### Tabulated distance to the site's neighbours and change in volume per atom of point defects in crystals that contain carbon

Calculations with r2SCAN, carried out in GPAW 26.7.0, provide the distance to the site's neighbours and change in volume per atom of the 8 point defects in crystals that contain carbon listed below.

| crystal | crystal structure | defect | mean distance to neighbours (Å) | change in volume (%) |
|---|---|---|---|---|
| CaCd2C3N6 | C2/m | 16.7% O | 1.211 | 8.60 |
| SiC | rock salt | 3.7% Al | 2.082 | 0.19 |
| TaVC2 | P4/mmm | 25% W | 2.193 | 1.34 |
| Ti2W2SiC3 | P-3m1 | 8.33% Nb | 2.213 | 0.30 |
| Hf2NbVC4 | Pmmm | 25% N | 2.226 | -1.37 |
| TaNbCN | P3m1 | 25% Zr | 2.269 | 1.72 |
| Zr2CS | P6_3/mmc | 25% N | 2.290 | -0.86 |
| NbC | rock salt | 25% Cl | 2.376 | 11.30 |

The largest change in volume per atom in the table belongs to NbC with 25% Cl (11.30 %). The smallest belongs to Hf2NbVC4 with 25% N (-1.37 %). Comparing distance to the site's neighbours with change in volume per atom across the table does not reveal a consistent trend.